Density and formation energy across a set of crystals that contain ruthenium

We calculated the density and formation energy of 10 crystals that contain ruthenium with PET-OMat-S, running the calculations in UPET 0.3.1. The table gathers the results.

| crystal | density (g/cm³) | formation energy (eV/atom) |
|---|---|---|
| Al4CoRu (R-3m) | 4.64 | -0.3050 |
| V4Ru4N (Imm2) | 8.84 | -0.1647 |
| TiNb5Ru7W (Amm2) | 10.50 | -0.1844 |
| NiIr2RuSi8 (P2/m) | 7.09 | -0.4164 |
| CoRu5 (P-6m2) | 11.72 | 0.0556 |
| RuW (R-3m) | 15.69 | 0.1594 |
| NiRu2 (P-3m1) | 11.10 | 0.1495 |
| CoRu (R-3m) | 10.70 | 0.1950 |
| CoNiRhRu (Pm) | 10.59 | 0.0973 |
| Pd3PtRu2Si3 (Amm2) | 10.25 | -0.5333 |

In this table, formation energy and density tend to move in the same direction, with a higher formation energy in most cases pairing with a higher density. Not every pair follows this rule. Al4CoRu has a higher formation energy than Pd3PtRu2Si3 (-0.3050 eV/atom against -0.5333 eV/atom), yet its density is lower: 4.64 g/cm³ against 10.25 g/cm³.